Below are calculated values of the minimum direct gap, electron affinity and ionisation energy for 9 films with (100) faces that contain oxygen, obtained with PBEsol+D3(BJ) in GPAW. All structures were relaxed with PBEsol before these calculations.

| crystal | crystal structure | film | minimum direct gap (eV) | electron affinity (eV) | ionisation energy (eV) |
|---|---|---|---|---|---|
| SiGeO4(100) | C2/m | 13.1 Å | 0.333 | 5.99 | 6.151 |
| SnO2(100) | P4_2/mnm | 11.9 Å | 1.468 | 6.60 | 8.064 |
| ZnSiO3(100) | C2/m | 11.8 Å | 1.522 | 4.90 | 6.423 |
| SnSiO4(100) | P-42_1m | 6.7 Å | 1.937 | 5.78 | 7.716 |
| Ga3InO6(100) | – | 12 Å, In at the surface | 2.127 | 4.62 | 6.745 |
| Ga2O3(100) | – | 12 Å, Ga at the surface | 2.198 | 4.89 | 7.079 |
| AlGa3O6(100) | – | 12 Å, Al at the surface | 2.556 | 4.25 | 6.805 |
| GeO2(100) | P4_12_12 | 5.0 Å | 3.647 | 4.83 | 8.425 |
| SiO2(100) | rutile | 8.4 Å | 4.708 | 3.95 | 8.658 |

Across the table, the electron affinity ranges from 3.95 eV for SiO2(100) to 6.60 eV for SnO2(100). As a rule, though not in every case, the crystals with a larger electron affinity are those with a smaller minimum direct gap. SnO2(100) and SiGeO4(100) run against this tendency. Although the electron affinity of SnO2(100) is larger, 6.60 eV as against 5.99 eV, its minimum direct gap (1.468 eV) is larger than that of SiGeO4(100) (0.333 eV). ZnSiO3(100) and GeO2(100) have nearly the same electron affinity (4.90 eV and 4.83 eV), yet their minimum direct gap differs clearly, 1.522 eV against 3.647 eV. The mean electron affinity is 4.59 eV among the 3 crystals that contain gallium and 5.34 eV among those that do not.